### Copper-doped crystals: substitution energy and maximum gap near the Fermi level

For 10 copper-doped crystals, the table gives the substitution energy and maximum gap near the Fermi level that GPAW yields at the r2SCAN level.

```
crystal   crystal structure                      defect  substitution energy (eV)  max. gap near the Fermi level (eV)
LiBr               wurtzite  Cu-doped, cell of 36 atoms                      2.87                                3.28
AlAgO2             P6_3/mmc  Cu-doped, cell of 32 atoms                     −0.21                                1.64
CaH2                   Pnma  Cu-doped, cell of 24 atoms                      3.39                                1.25
MgCd2Se3             Cmc2_1  Cu-doped, cell of 24 atoms                      3.22                                1.17
ZnHgS2                  R3m  Cu-doped, cell of 28 atoms                      1.86                                0.79
MgZn2O3                P3m1  Cu-doped, cell of 24 atoms                      2.69                                0.77
Mg3CdO4               P-4m2  Cu-doped, cell of 32 atoms                      4.91                                0.76
ZnHgSeS                Pmm2  Cu-doped, cell of 32 atoms                      0.41                                0.58
MgZn3O4                P3m1  Cu-doped, cell of 32 atoms                      5.09                                0.52
CrAgSe2                 R3m  Cu-doped, cell of 28 atoms                      0.23                                0.49
```

Across the table, the maximum gap near the Fermi level gives no clear guide to the substitution energy.

Defect energies refer to neutral defects, with atoms exchanged with the pure elements.